## Formation energy, density of states near the Fermi level and density of crystals of two elements

For 11 crystals of two elements, the formation energy, density of states near the Fermi level and density given here were calculated with RPBE, using Quantum ESPRESSO.

```json
[
  {"crystal": "ScBe5 (P6/mmm)", "formation energy (eV/atom)": -0.19, "DOS within 0.2 eV of the Fermi level (states/eV per atom)": 0.26, "density (g/cm³)": 2.335},
  {"crystal": "ZnBe5 (P6/mmm)", "formation energy (eV/atom)": 0.13, "DOS within 0.2 eV of the Fermi level (states/eV per atom)": 0.20, "density (g/cm³)": 3.160},
  {"crystal": "TiN (rock salt)", "formation energy (eV/atom)": -1.55, "DOS within 0.2 eV of the Fermi level (states/eV per atom)": 0.44, "density (g/cm³)": 5.277},
  {"crystal": "HfBe5 (P6/mmm)", "formation energy (eV/atom)": -0.23, "DOS within 0.2 eV of the Fermi level (states/eV per atom)": 0.23, "density (g/cm³)": 5.930},
  {"crystal": "MgRh (CsCl type)", "formation energy (eV/atom)": -0.43, "DOS within 0.2 eV of the Fermi level (states/eV per atom)": 0.64, "density (g/cm³)": 6.726},
  {"crystal": "AlRu (CsCl type)", "formation energy (eV/atom)": -0.63, "DOS within 0.2 eV of the Fermi level (states/eV per atom)": 0.83, "density (g/cm³)": 7.730},
  {"crystal": "FeCo (CsCl type)", "formation energy (eV/atom)": -0.09, "DOS within 0.2 eV of the Fermi level (states/eV per atom)": 0.62, "density (g/cm³)": 8.028},
  {"crystal": "PdSb (NiAs type)", "formation energy (eV/atom)": -0.40, "DOS within 0.2 eV of the Fermi level (states/eV per atom)": 0.48, "density (g/cm³)": 8.737},
  {"crystal": "CoRu (CsCl type)", "formation energy (eV/atom)": 0.35, "DOS within 0.2 eV of the Fermi level (states/eV per atom)": 1.96, "density (g/cm³)": 10.357},
  {"crystal": "WP (wurtzite)", "formation energy (eV/atom)": 0.15, "DOS within 0.2 eV of the Fermi level (states/eV per atom)": 0.68, "density (g/cm³)": 10.715},
  {"crystal": "ZnPt3 (Cu3Au type)", "formation energy (eV/atom)": -0.32, "DOS within 0.2 eV of the Fermi level (states/eV per atom)": 0.93, "density (g/cm³)": 17.497}
]
```

- Crystals with a higher density tend, on the whole, to have a higher density of states near the Fermi level as well.
- One departure from this pattern concerns PdSb and MgRh. The density of PdSb is higher (8.737 g/cm³ against 6.726 g/cm³), while its density of states near the Fermi level is lower (0.48 states/eV per atom against 0.64 states/eV per atom).
- Among the crystals listed, ZnPt3 has the highest density, at 17.497 g/cm³, and ScBe5 the lowest, at 2.335 g/cm³.